Crystals of space group P3m1: density, elastic constant C44 and shear modulus

Density, elastic constant C44 and shear modulus, calculated with PBE+D3(BJ) in VASP, for 17 crystals of space group P3m1. Values are below.

| crystal | density (g/cm³) | C44 (GPa) | shear modulus (GPa) |
|---|---|---|---|
| BeCdSeS | 4.71 | 22.1 | 25.02 |
| LaGaTe3 | 5.70 | 14.6 | 13.73 |
| ZrHf2Se5S | 6.78 | 14.1 | 27.22 |
| Hf2TeSeS2 | 7.26 | 13.2 | 24.76 |
| MgHgS2 | 4.99 | 12.9 | 15.25 |
| Hf2SeS3 | 6.64 | 12.6 | 28.16 |
| GaIn3Te4 | 5.65 | 11.7 | 14.47 |
| GeSnSe3S | 5.50 | 10.2 | 20.59 |
| Sc2Te2ICl | 4.75 | 9.8 | 15.46 |
| Ga3InSe2S2 | 4.69 | 9.7 | 18.87 |
| Al2SeS | 2.99 | 9.3 | 19.87 |
| GaIn3TeSe3 | 5.49 | 8.7 | 14.26 |
| ZrHfSn2S8 | 4.74 | 8.5 | 22.95 |
| Mg2IBr3 | 4.09 | 6.0 | 11.77 |
| Sr2I3Br | 4.15 | 5.7 | 6.21 |
| LaScTe3 | 4.97 | 2.4 | 4.75 |
| AgSbI4 | 6.10 | 1.0 | 2.89 |

BeCdSeS has the highest elastic constant C44 in the table, 22.1 GPa. AgSbI4 has the lowest, 1.0 GPa. Shear modulus and elastic constant C44 tend to rise together here. There are exceptions. Not all pairs follow. For ZrHfSn2S8, shear modulus is 22.95 GPa and elastic constant C44 is 8.5 GPa. For LaGaTe3, shear modulus is 13.73 GPa and elastic constant C44 is 14.6 GPa. So the higher shear modulus comes with the lower elastic constant C44 here. Al2SeS also goes against the trend when compared with GaIn3Te4. Its shear modulus is higher (19.87 GPa vs. 14.47 GPa). Yet its elastic constant C44 is lower (9.3 GPa vs. 11.7 GPa).